### Results for point defects in crystals that contain tin: maximum shift of a host atom and defect formation energy

Below are the maximum shift of a host atom and defect formation energy of 9 point defects in crystals that contain tin. All values come from calculations with PBE in GPAW.

| crystal | crystal structure | defect | max. shift of a host atom (Å) | defect formation energy (eV) |
|---|---|---|---|---|
| Sn4SeS7 | R3m | S-on-Sn antisite (next to 6 S), cell of 24 atoms | 0.13 | 3.016 |
| Ge7Sn | I-42m | Ge vacancy (site 3 of 3), cell of 31 atoms | 0.44 | 2.187 |
| SiGe6Sn3 | R3m | Li interstitial, cell of 31 atoms | 0.12 | -0.053 |
| CdCu2SnTe4 | I-42m | Cd vacancy, cell of 31 atoms | 0.22 | 1.489 |
| Si3GeSnC3 | P3m1 | C vacancy (next to 1 Si), cell of 31 atoms | 0.17 | -1.228 |
| SnSe2 | – | Sn-on-Se antisite, sheet, cell of 36 atoms | 0.72 | 1.790 |
| Si2Ge3Sn | Imm2 | Si-on-Sn antisite, cell of 30 atoms | 0.18 | -0.215 |
| Si7Sn5 | P3m1 | F interstitial, cell of 37 atoms | 1.15 | -2.591 |
| Si8Ge3Sn | P3m1 | Li interstitial, cell of 37 atoms | 0.09 | 0.335 |

No crystal in the table has a maximum shift of a host atom above that of the F interstitial in Si7Sn5, which is 1.15 Å, and none has one below that of the Li interstitial in Si8Ge3Sn, which is 0.09 Å. No clear connection between the defect formation energy and the maximum shift of a host atom can be read from this table. Among the crystals, 5 contain germanium. Their mean maximum shift of a host atom is 0.20 Å, while the other crystals have a mean of 0.55 Å. Defect energies here are for neutral defects, with atoms exchanged with the pure elements.